# Elastic constant C13, transverse speed of sound and heat capacity at 300 K of crystals of space group R3m

We calculated the elastic constant C13, transverse speed of sound and heat capacity at 300 K of 15 crystals of space group R3m with PET-OMAD-S, using UPET 0.3.1. The results are collected in the table.

| crystal | C13 (GPa) | transverse speed of sound (km/s) | isobaric heat capacity at 300 K (J/(K·mol of atoms)) |
|---|---|---|---|
| Cd2TeSe | 30.8 | 1.545 | 24.3 |
| ZnHgSe2 | 37.9 | 1.686 | 24.1 |
| SnTe | 37.2 | 1.811 | 25.1 |
| Al2CuAg | 67.5 | 1.814 | 24.0 |
| SnPbSeS | 44.0 | 1.878 | 25.6 |
| ZnHgS2 | 46.5 | 1.911 | 23.1 |
| GeTe | 27.5 | 2.079 | 24.6 |
| Zn2TeSe | 32.3 | 2.095 | 24.1 |
| MgZnSe2 | 34.5 | 2.120 | 23.4 |
| Zn2TeS | 34.5 | 2.220 | 23.7 |
| GaIn3As3P | 34.5 | 2.270 | 23.6 |
| CdZnS2 | 44.9 | 2.277 | 23.0 |
| Al3InSb4 | 25.6 | 2.374 | 23.2 |
| In2PN | 56.5 | 2.475 | 21.6 |
| Si7Sn | 44.0 | 3.610 | 20.8 |

As a tendency, a higher transverse speed of sound went with a lower heat capacity at 300 K in this table. An exception to this was found in Zn2TeS compared with ZnHgS2: 2.220 km/s against 1.911 km/s for the transverse speed of sound, which is higher for Zn2TeS, but 23.7 J/(K·mol of atoms) against 23.1 J/(K·mol of atoms) for the heat capacity at 300 K, which is higher for Zn2TeS.